The calculated defect formation energy and maximum shift of a host atom of a set of point defects in crystals that contain gallium

What follows is a set of 10 point defects in crystals that contain gallium, with the defect formation energy and maximum shift of a host atom of each worked out by calculation with PET-OMAD-S in UPET 0.3.1.

| crystal | crystal structure | defect | defect formation energy (eV) | max. shift of a host atom (Å) |
|---|---|---|---|---|
| AlGa3P2N2 | P3m1 | Al-on-Ga antisite (site 1 of 3), +2.4% biaxial strain in the (0001) plane, cell of 32 atoms | -1.089 | 0.056 |
| Ti2AlGa | Cmmm | Ga-on-Al antisite, cell of 32 atoms | -0.247 | 0.024 |
| Ga2Cu | P4/mmm | Cu vacancy, cell of 23 atoms | 0.129 | 0.121 |
| Ga2SbP | R3m | Ga-on-Sb antisite (site 1 of 2), cell of 32 atoms | 0.864 | 0.156 |
| Ta4GaSe8 | F-43m | Ta interstitial, cell of 27 atoms | 1.696 | 0.359 |
| Ga2InAs3 | Cm | Ga interstitial, cell of 25 atoms | 1.849 | 0.114 |
| GaInAsP | R3m | Ga interstitial, cell of 29 atoms | 2.011 | 1.331 |
| Al6GaAs6P | Imm2 | Ga interstitial, cell of 29 atoms | 2.272 | 1.679 |
| Al2Ga2AsN3 | Pm | Al vacancy (3-fold site), cell of 31 atoms | 2.696 | 0.641 |
| Al3Ga3PN5 | P3m1 | Al interstitial, cell of 37 atoms | 3.294 | 1.104 |

No crystal in the table has a defect formation energy above that of the Al interstitial in Al3Ga3PN5, which comes to 3.294 eV, and none falls below that of the Al-on-Ga antisite in AlGa3P2N2, at -1.089 eV. On the whole, crystals with a higher defect formation energy also have a larger maximum shift of a host atom, though the rule is not strict. The comparison of the Ga interstitial in Ga2InAs3 with the Ga-on-Sb antisite in Ga2SbP goes against the trend. With 1.849 eV to 0.864 eV, the Ga interstitial in Ga2InAs3 has the higher defect formation energy, but with 0.114 Å to 0.156 Å, its maximum shift of a host atom is the smaller of the two. A mean defect formation energy of 2.207 eV for the 4 crystals that contain arsenic compares with 0.774 eV for all the others.